## Table of work function, density of states near the Fermi level, mean nearest-neighbour distance and surface energy for films that contain aluminium

The table lists the work function, density of states near the Fermi level, mean nearest-neighbour distance and surface energy of 9 films that contain aluminium. All values were calculated with PBEsol in GPAW.

```
crystal,crystal structure,film,work function (eV),DOS within 0.2 eV of the Fermi level (states/eV per atom),mean nearest-neighbour distance (Å),surface energy (J/m²)
TiAl(110),Pmmm,9.5 Å,4.355,1.1,2.73,1.588
BaAl4(100),I4/mmm,6.8 Å,3.676,0.6,2.85,0.932
AlCoRh(11-20),P3m1,5.4 Å,4.533,1.3,2.42,2.202
AlB2(10-11),P6/mmm,14.2 Å,4.446,0.1,1.91,1.734
ScAl(110),CsCl type,7.1 Å,3.999,1.0,2.90,1.528
AlFeCo2(110),Heusler,4.0 Å,4.796,1.1,2.36,2.560
MnAl2Fe(110),P4/mmm,8.1 Å,4.671,0.9,2.49,2.226
Al2Pt(110),antifluorite,6.3 Å,4.628,0.5,2.51,1.544
Al6CuRu2(100),C2/m,4.2 Å,3.676,0.5,2.57,1.668
```

The mean nearest-neighbour distance is largest for ScAl(110) (2.90 Å) and smallest for AlB2(10-11) (1.91 Å). The surface energy and the mean nearest-neighbour distance tend to move in opposite directions. A higher surface energy mostly goes with a smaller mean nearest-neighbour distance. MnAl2Fe(110) is an exception. Its surface energy is higher than that of AlB2(10-11) (2.226 J/m² against 1.734 J/m²). But its mean nearest-neighbour distance is larger: 2.49 Å against 1.91 Å.